The mean nearest-neighbour distance and minimum direct gap of crystals that contain fluorine

The table lists 6 crystals that contain fluorine with their mean nearest-neighbour distance and minimum direct gap. All values were calculated with WC in SIESTA 5.4.2.

| crystal | mean nearest-neighbour distance (Å) | minimum direct gap (eV) |
|---|---|---|
| Na4LiF5 (R-3m) | 2.26 | 6.38 |
| RbNaBi2F8 (P2/m) | 2.36 | 4.35 |
| VTlF8 (Amm2) | 1.92 | 1.69 |
| NbTlF8 (Amm2) | 2.01 | 1.78 |
| TaTlF8 (Amm2) | 2.00 | 1.67 |
| LaH2F (P6/mmm) | 2.35 | 2.28 |

At the top of the range in mean nearest-neighbour distance is RbNaBi2F8, with 2.36 Å. At the bottom is VTlF8, with 1.92 Å. The mean nearest-neighbour distance and the minimum direct gap tend to rise together. A larger mean nearest-neighbour distance usually comes with a larger minimum direct gap. RbNaBi2F8 and Na4LiF5 break the tendency. With 2.36 Å, RbNaBi2F8 has a larger mean nearest-neighbour distance than Na4LiF5, which has 2.26 Å. Yet the minimum direct gap of RbNaBi2F8, 4.35 eV, is smaller than that of Na4LiF5, 6.38 eV. Down the group, the mean nearest-neighbour distance changes direction along the way: VTlF8 1.92 Å, NbTlF8 2.01 Å, TaTlF8 2.00 Å. The mean nearest-neighbour distance of RbNaBi2F8 is 2.36 Å, close to the 2.35 Å of LaH2F. The minimum direct gap, however, is 4.35 eV for RbNaBi2F8 and 2.28 eV for LaH2F.